The table below gives the longitudinal speed of sound, elastic constant C12 and mean nearest-neighbour distance of 9 crystals that contain magnesium, calculated with r2SCAN in the unnamed code.

```
crystal           longitudinal speed of sound (km/s)  C12 (GPa)  mean nearest-neighbour distance (Å)
MgZrN2 (P3m1)                                  7.663        130                               2.0851
MgSnN2 (P3m1)                                  6.437         95                               2.0449
MgO (rock salt)                                9.813         95                               2.1022
MgAg (CsCl type)                               4.287         61                               2.8620
Sr3MgO4 (P4/mmm)                               6.176         61                               2.3057
Mg6Se5S (R3)                                   4.924         42                               2.5249
MgZn5Te5S (P3m1)                               3.923         37                               2.5827
MgZnHgTe3 (P3m1)                               3.313         31                               2.7275
MgHgTe2 (R3m)                                  3.136         31                               2.8128
```

In the table, MgAg has the largest mean nearest-neighbour distance and MgSnN2 the smallest mean nearest-neighbour distance, with values of 2.8620 Å and 2.0449 Å respectively. The longitudinal speed of sound and the mean nearest-neighbour distance tend to move in opposite directions: crystals with a higher longitudinal speed of sound mostly show a smaller mean nearest-neighbour distance. This does not hold for MgO and MgSnN2. The longitudinal speed of sound of MgO is higher, at 9.813 km/s against 6.437 km/s, but its mean nearest-neighbour distance is larger, at 2.1022 Å against 2.0449 Å. Comparing MgAg with MgZnHgTe3 gives a further counterexample: the longitudinal speed of sound is 4.287 km/s for MgAg and 3.313 km/s for MgZnHgTe3, whereas the mean nearest-neighbour distance is 2.8620 Å for MgAg and 2.7275 Å for MgZnHgTe3, so the mean nearest-neighbour distance of MgAg is larger despite its higher longitudinal speed of sound.